# Calculated volume per atom and density of crystals of space group P-3m1

The following values of volume per atom and density were calculated for 16 crystals of space group P-3m1 with PBE, using VASP 6.6.1. Unlike the other columns, the mean atomic mass follows directly from the formula.

| crystal | mean atomic mass (u) | volume per atom (Å³) | density (g/cm³) |
|---|---|---|---|
| Cs2RbSn3Br9 | 95.10 | 40.73 | 3.88 |
| Cs3Sb2Cl9 | 68.66 | 35.82 | 3.18 |
| MgPb2Br6 | 102.01 | 31.92 | 5.31 |
| HgSn2Te2Se | 128.70 | 29.77 | 7.18 |
| Li3In2 | 50.09 | 20.60 | 4.04 |
| Rb2Al2Sb2O7 | 44.65 | 18.97 | 3.91 |
| CuAu2Ge3 | 112.56 | 18.73 | 9.98 |
| Rb3Cr2AgO8 | 42.59 | 18.05 | 3.92 |
| Zr4Al2CO | 55.86 | 16.85 | 5.50 |
| Pd2Si3 | 59.42 | 16.04 | 6.15 |
| Cs3Ta2NbO9 | 66.50 | 14.23 | 7.76 |
| Co2Ru3 | 84.22 | 13.77 | 10.15 |
| Cu2SiSnO4 | 42.24 | 13.16 | 5.33 |
| Ni7IrSi4 | 59.62 | 11.35 | 8.72 |
| Ta2NbC3 | 81.81 | 11.24 | 12.08 |
| ZrTi5N6 | 34.55 | 10.02 | 5.73 |

Ta2NbC3 shows the highest density, 12.08 g/cm³, while Cs3Sb2Cl9 shows the lowest density, 3.18 g/cm³. In most cases, a higher density goes with a smaller volume per atom.

CuAu2Ge3 and Cu2SiSnO4 run against this tendency: CuAu2Ge3 has the higher density (9.98 g/cm³ against 5.33 g/cm³), yet its volume per atom is larger (18.73 Å³ against 13.16 Å³). Although the atoms of CuAu2Ge3 take up more room than those of Cu2SiSnO4, CuAu2Ge3 has the higher density. Its atoms are heavier on average, 112.56 u against 42.24 u, and this accounts for the difference. PBE usually gives volumes slightly larger than measured, and therefore densities slightly too low.